We calculated the mean nearest-neighbour distances of 11 crystals of space group Cm that contain sulfur with PBE+D3(BJ). The calculations were run in GPAW 26.7.0, and the results are collected in the table below. The mean atomic mass listed here follows from the formula alone and is not an output of the calculations.

```
crystal       mean atomic mass (u)  mean nearest-neighbour distance (Å)
WMoSeS3                         76                                2.421
BiSb3Te3Se2S                   115                                2.863
In6Te2SeS3                      93                                2.631
AlGa2InS6                       47                                2.327
Se3S5                           50                                2.208
Ta2Se3S                        105                                2.523
W2SeS3                          90                                2.427
Sb6Te4Se3S2                    103                                2.867
TaWSe2S2                        98                                2.469
Ga4Te2SeS                       81                                2.480
Sn4TeSe6S                       92                                2.717
```

Broadly, the mean nearest-neighbour distance follows the mean atomic mass: a higher mean atomic mass mostly goes with a larger mean nearest-neighbour distance. One exception is Ta2Se3S. Its mean atomic mass is higher than that of Sn4TeSe6S (105 u against 92 u), yet its mean nearest-neighbour distance is smaller (2.523 Å against 2.717 Å). Of the crystals listed, Sb6Te4Se3S2 has the largest mean nearest-neighbour distance, at 2.867 Å, and Se3S5 has the smallest mean nearest-neighbour distance, at 2.208 Å.

Not all crystals in this list are known to be makeable, and calculations like these cannot settle that. Some exist only on paper.